Using r2SCAN as implemented in GPAW, we computed the density, volume per atom and minimum direct gap of 13 crystals that contain tin. The table below summarizes these values. The mean atomic mass listed here is fixed by the formula and is therefore not an outcome of the calculations.

\begin{tabular}{lrrrrr}
\hline
crystal & structure & density (g/cm³) & volume per atom (Å³) & mean atomic mass (u) & minimum direct gap (eV) \\
\hline
CaHf2SnO6 & Amm2 & 7.2 & 14.074 & 61 & 3.69 \\
HfSnO4 & I4\_1/amd & 7.7 & 12.943 & 60 & 3.30 \\
SnS2 & I-42d & 3.5 & 28.607 & 61 & 2.35 \\
ZnSnPbCl6 & P312 & 4.2 & 26.615 & 67 & 1.98 \\
KSnF3 & cubic perovskite & 3.5 & 20.247 & 43 & 1.84 \\
ZrSnSe4 & I-4 & 4.5 & 32.642 & 88 & 1.43 \\
Cs2SnPbBr6 & Fm-3m & 4.4 & 40.646 & 107 & 1.27 \\
Ag2SnBr6 & Fm-3m & 5.0 & 29.943 & 90 & 1.18 \\
Sn6Pb2Te2Se5S & Pm & 6.4 & 29.491 & 113 & 1.10 \\
MnSnO3 & R-3 & 6.1 & 12.069 & 44 & 1.05 \\
Si3GeSn2 & Imm2 & 4.4 & 24.979 & 66 & 0.82 \\
SnPbSeS & R3m & 6.7 & 27.085 & 109 & 0.25 \\
Ca3SnO & Pm-3m & 3.8 & 22.491 & 51 & 0.19 \\
\hline
\end{tabular}

The volume per atom and the mean atomic mass largely move together, so a larger volume per atom mostly comes with a higher mean atomic mass. An exception is ZrSnSe4: its volume per atom is larger than that of SnPbSeS (32.642 Å³ against 27.085 Å³), yet its mean atomic mass is lower (88 u against 109 u). SnS2 and ZnSnPbCl6 likewise do not follow the pattern: with a volume per atom of 28.607 Å³, SnS2 lies above ZnSnPbCl6 at 26.615 Å³, but the mean atomic mass of SnS2, 61 u, is lower than the 67 u found for ZnSnPbCl6.